This entry records calculated density and maximum zone-centre phonon frequency without LO shift for 7 crystals of space group C2/m. All values were obtained with PBEsol as implemented in VASP.

| crystal | density (g/cm³) | max. phonon at Γ, no LO shift (cm⁻¹) |
|---|---|---|
| Pb2SeS | 8.07 | 203 |
| VWSi4 | 7.41 | 430 |
| Sb2Te2Se | 6.44 | 178 |
| YScInN3 | 6.32 | 559 |
| YGaO3 | 5.54 | 699 |
| HgSn2C3N6 | 4.77 | 2091 |
| Mg3CdF8 | 3.92 | 500 |

In most cases, a crystal with a higher maximum zone-centre phonon frequency without LO shift has a lower density. Comparing YGaO3 with Mg3CdF8 gives a counterexample. The maximum zone-centre phonon frequency without LO shift is higher for YGaO3 (699 cm⁻¹ against 500 cm⁻¹), while the density is higher (5.54 g/cm³ against 3.92 g/cm³). Of the crystals in the table, Pb2SeS has the highest density (8.07 g/cm³) and Mg3CdF8 the lowest (3.92 g/cm³).